Below, the work function and density of states near the Fermi level of 10 films with (110) faces are shown. These values were obtained from WC calculations in Quantum ESPRESSO. Relaxation of the structures was done beforehand, with PBEsol.

```
crystal        crystal structure                     film  work function (eV)  DOS within 0.2 eV of the Fermi level (states/eV per atom)
NbC(110)               rock salt                   11.0 Å                 3.9                                                       0.38
V2N(110)                I4_1/amd                    7.0 Å                 3.6                                                       0.94
SnAs(110)                      –  12 Å, Sn at the surface                 4.5                                                       0.44
MnNi2Sb(110)             Heusler                    8.4 Å                 4.5                                                       0.65
Ta(110)                      bcc                    9.3 Å                 4.9                                                       1.27
TiNbC2(110)               P4/mmm                    4.4 Å                 3.5                                                       0.38
MoSiGe(110)                 I4mm                   11.5 Å                 4.3                                                       0.53
NiPtSiGe(110)               Pmm2                    9.5 Å                 4.9                                                       0.23
Ti2NbN3(110)              I4/mmm                    8.6 Å                 3.0                                                       0.47
VW2Si6(110)                 Immm                    8.8 Å                 5.0                                                       0.55
```

At the top of the range in work function stands VW2Si6(110), with 5.0 eV. At the bottom stands Ti2NbN3(110), with 3.0 eV. In this table, no clear relation is seen between work function and density of states near the Fermi level.